We calculated the densities of states near the Fermi level of 7 crystals of space group P6_3/mmc with PBE+SOC. The calculations used GPAW. The table gives the results. The crystal structures were relaxed with PBEsol beforehand. Mean atomic masses are taken from the formula alone.

| crystal | DOS within 0.2 eV of the Fermi level (states/eV per atom) | mean atomic mass (u) |
|---|---|---|
| Ca2Si | 0.087 | 36.08 |
| Ca2Ge | 0.086 | 50.93 |
| Ti2InC | 0.310 | 55.64 |
| Nb2PC | 0.325 | 57.20 |
| Ca2Sn | 0.123 | 66.29 |
| Nb2AsC | 0.362 | 68.19 |
| Nb2SnC | 0.432 | 79.13 |

The density of states near the Fermi level is highest for Nb2SnC, at 0.432 states/eV per atom, and lowest for Ca2Ge, at 0.086 states/eV per atom. Density of states near the Fermi level and mean atomic mass mostly rise together. A higher density of states near the Fermi level usually comes with a higher mean atomic mass. An exception is Ca2Si. Its density of states near the Fermi level of 0.087 states/eV per atom is higher than the 0.086 states/eV per atom of Ca2Ge. Its mean atomic mass of 36.08 u is lower than the 50.93 u of Ca2Ge.